# Computed density, elastic constant C44, mean nearest-neighbour distance and Young's modulus of elemental crystals

This table covers 10 elemental crystals. For each crystal it gives density, elastic constant C44, mean nearest-neighbour distance and Young's modulus, as calculated with PBE+D3(BJ) in GPAW.

<table>
<tr><th>crystal</th><th>density (g/cm³)</th><th>C44 (GPa)</th><th>mean nearest-neighbour distance (Å)</th><th>Young's modulus (GPa)</th></tr>
<tr><td>Bi (Pm-3m)</td><td>10.3</td><td>5</td><td>3.227</td><td>49.2</td></tr>
<tr><td>Te (Pm-3m)</td><td>6.8</td><td>2</td><td>3.145</td><td>29.1</td></tr>
<tr><td>Sb (Pm-3m)</td><td>7.1</td><td>10</td><td>3.053</td><td>67.4</td></tr>
<tr><td>Au (fcc)</td><td>18.7</td><td>38</td><td>2.914</td><td>72.7</td></tr>
<tr><td>Te (P3_121)</td><td>6.7</td><td>49</td><td>2.909</td><td>60.8</td></tr>
<tr><td>Ag (fcc)</td><td>10.6</td><td>53</td><td>2.879</td><td>94.0</td></tr>
<tr><td>Al (fcc)</td><td>2.8</td><td>45</td><td>2.818</td><td>103.8</td></tr>
<tr><td>Ge (Pm-3m)</td><td>6.3</td><td>9</td><td>2.675</td><td>66.1</td></tr>
<tr><td>Cu (fcc)</td><td>9.2</td><td>96</td><td>2.528</td><td>162.8</td></tr>
<tr><td>S (P3_121)</td><td>2.3</td><td>13</td><td>2.087</td><td>24.6</td></tr>
</table>

In most pairs of crystals, the one with the higher elastic constant C44 also has the higher Young's modulus. One exception is Te (P3_121). Its elastic constant C44 of 49 GPa exceeds the 10 GPa of Sb. Its Young's modulus, 60.8 GPa, is nevertheless lower than the 67.4 GPa of Sb. At 162.8 GPa, Cu has the highest Young's modulus in the table. At the other end stands S, with 24.6 GPa.